## Calculated elastic constant C12, mean nearest-neighbour distance, elastic constant C11 and elastic constant C44 for crystals with the bcc structure

Below are the elastic constant C12, mean nearest-neighbour distance, elastic constant C11 and elastic constant C44 of 6 crystals with the bcc structure, each calculated with PBEsol using ABINIT.

```
crystal  C12 (GPa)  mean nearest-neighbour distance (Å)  C11 (GPa)  C44 (GPa)
K              3.5                                4.518          4          3
Li            13.2                                2.978         15         11
In            44.6                                3.228         43         12
Ta           165.9                                2.843        289         77
Cu           173.6                                2.451        162        120
W            212.5                                2.734        548        152
```

On the whole, a higher elastic constant C12 mostly comes with a smaller mean nearest-neighbour distance here. Compare In with Li: In has the higher elastic constant C12 (44.6 GPa versus 13.2 GPa), but a mean nearest-neighbour distance (3.228 Å) that is larger than that of Li (2.978 Å).